Calculated effective hole mass, mean nearest-neighbour distance and density of crystals of space group P4mm

This table contains 6 crystals of space group P4mm and their effective hole mass, mean nearest-neighbour distance and density, each calculated with LDA in GPAW.

| crystal | hole mass (mₑ) | mean nearest-neighbour distance (Å) | density (g/cm³) |
|---|---|---|---|
| AlSbO3 | 0.41 | 1.891 | 5.91 |
| SnPbO3 | 0.86 | 2.110 | 9.40 |
| PbZrO3 | 0.53 | 2.104 | 8.28 |
| HfTiPb2O6 | 0.49 | 2.052 | 9.51 |
| ZrHfPb2O6 | 0.54 | 2.110 | 9.37 |
| ZrSnPb2O6 | 0.62 | 2.109 | 8.83 |

At 0.86 mₑ, the effective hole mass of SnPbO3 is the largest in the set. That of AlSbO3, 0.41 mₑ, is the smallest. As a rule, though with exceptions, the crystals with a larger effective hole mass also have a larger mean nearest-neighbour distance. The tendency does not hold for ZrSnPb2O6 and ZrHfPb2O6. The effective hole mass of ZrSnPb2O6 is larger, 0.62 mₑ against 0.54 mₑ, but its mean nearest-neighbour distance, 2.109 Å, is smaller than that of ZrHfPb2O6, 2.110 Å.